Calculated with r2SCAN in the unnamed plane-wave code, the density, formation energy and mean nearest-neighbour distance of 15 crystals that contain silicon are set out below. Unlike the other values, the mean atomic mass is fixed by the formula and was not calculated.

| crystal | structure | mean atomic mass (u) | density (g/cm³) | formation energy (eV/atom) | mean nearest-neighbour distance (Å) |
|---|---|---|---|---|---|
| Zr3Mn3Ir3SiGe2 | Imm2 | 99.04 | 11.211 | −0.4192 | 2.6480 |
| W4SiGe5 | Imm2 | 112.66 | 9.159 | 0.9133 | 2.5199 |
| HfCo2Si2 | I4/mmm | 70.51 | 8.959 | −0.7017 | 2.3472 |
| Ni3RuSiGe | Pmn2_1 | 62.98 | 8.863 | −0.3747 | 2.3275 |
| Ni4SiGe | P-6m2 | 55.91 | 8.378 | −0.3436 | 2.3260 |
| Co2Ni2SiGe3 | P1 | 60.15 | 7.860 | −0.2468 | 2.3026 |
| MoSiGe | Fdd2 | 65.55 | 7.661 | −0.1552 | 2.5692 |
| HfTiWSi6 | P2 | 64.30 | 7.438 | −0.4222 | 2.5484 |
| NiIr2RuSi8 | Cmmm | 64.07 | 7.289 | −0.4238 | 2.3826 |
| SiGe4Pb3 | P-43m | 117.53 | 6.763 | 0.2241 | 2.5646 |
| YCu2Si2 | I4/mmm | 54.43 | 5.803 | −0.6408 | 2.4960 |
| LaNbSiGeO8 | I-4m2 | 38.38 | 5.206 | −2.7300 | 1.7835 |
| Ni3RuSi8 | Cmmm | 41.82 | 5.168 | −0.3660 | 2.3427 |
| CoNiSi4 | C2/m | 38.33 | 5.035 | −0.4309 | 2.2927 |
| Li6WSiS8 | P-42m | 31.88 | 1.987 | −1.1118 | 2.2650 |

On the whole, a higher density goes with a higher mean atomic mass. Ni3RuSiGe is an exception: its density is higher than that of SiGe4Pb3 (8.863 g/cm³ against 6.763 g/cm³), yet its mean atomic mass is lower (62.98 u against 117.53 u). SiGe4Pb3 is less dense than Ni3RuSiGe even though its atoms weigh more on average. Each atom occupies more space (28.858 Å³ compared with 11.799 Å³), and as density is the mean atomic mass over the volume per atom, this is what decides it.